# Crystals of the Cu3Au type: lattice parameter a, Fermi velocity and density

The table below lists the lattice parameter a, Fermi velocity and density of 8 crystals of the Cu3Au type, all calculated with SCAN in VASP.

```
crystal  a (Å)  mean Fermi velocity (×10⁵ m/s)  density (g/cm³)
Ag3As     4.10                             9.9             9.63
K3Sr      6.53                             5.7             1.22
Rb3Sr     6.86                             5.1             1.77
YPd3      4.08                             4.6             9.96
LuPd3     4.03                             4.2            12.57
Pt3Ge     3.89                             3.5            18.52
Pt3Sn     3.98                             3.4            18.52
Cs3Sr     7.23                             3.4             2.13
```

As a rule, though with exceptions, the lattice parameter a is smaller where the density is higher. Cs3Sr and K3Sr go against this. Cs3Sr has the higher density of the two (2.13 g/cm³ against 1.22 g/cm³), yet its lattice parameter a is larger: 7.23 Å against 6.53 Å.